**Table of minimum direct gap and electron affinity for sheets that contain selenium**

Listed here are 8 sheets that contain selenium together with their minimum direct gap and electron affinity, which were obtained from vdW-DF-cx calculations in SIESTA.

```
crystal                      form  minimum direct gap (eV)  electron affinity (eV)
MoTeSe                   4 layers                      1.2                     3.7
Bi2TeSe2  turned 180°, Se over Te                      0.8                     4.8
GaSe         parallel, Se over Ga                      1.6                     4.0
Ge2SeS                   2 layers                      1.1                     3.7
GeSnSe4              single layer                      0.4                     5.7
GaInSe2                  2 layers                      1.1                     4.7
MgIn2Se4             single layer                      0.8                     4.5
InSe                     3 layers                      0.8                     4.7
```

Moving to entries with a larger minimum direct gap, one usually finds that the electron affinity is smaller. One deviation concerns GaSe and Ge2SeS, where the minimum direct gap is larger for GaSe (1.6 eV, compared with 1.1 eV for Ge2SeS) but the electron affinity of GaSe (4.0 eV) is larger than that of Ge2SeS (3.7 eV).